The mean nearest-neighbour distance and lattice parameter b given below were computed for 8 crystals of space group Cmme that contain silicon at the PBEsol level, with VASP used for all runs.

| crystal | mean nearest-neighbour distance (Å) | b (Å) |
|---|---|---|
| Ti3TaZn2Si2 | 2.71 | 10.98 |
| HfCoPtSi2 | 2.38 | 9.91 |
| HfCoPdSi2 | 2.38 | 9.88 |
| TiCoIrSi2 | 2.37 | 9.60 |
| HfCoRuSi2 | 2.39 | 9.41 |
| ZrMoSi4 | 2.60 | 8.18 |
| NbMoSi4 | 2.62 | 8.00 |
| WMoSi4 | 2.59 | 7.82 |

No consistent tendency linking lattice parameter b to mean nearest-neighbour distance can be made out from these data. The mean lattice parameter b is 8.00 Å for the 3 crystals that contain molybdenum and 9.96 Å for all others in the table. The smallest lattice parameter b is obtained for WMoSi4 (7.82 Å) and the largest lattice parameter b for Ti3TaZn2Si2 (10.98 Å).

Not all of these crystals are necessarily accessible in practice. Such calculations cannot show this, and some of the structures are hypothetical.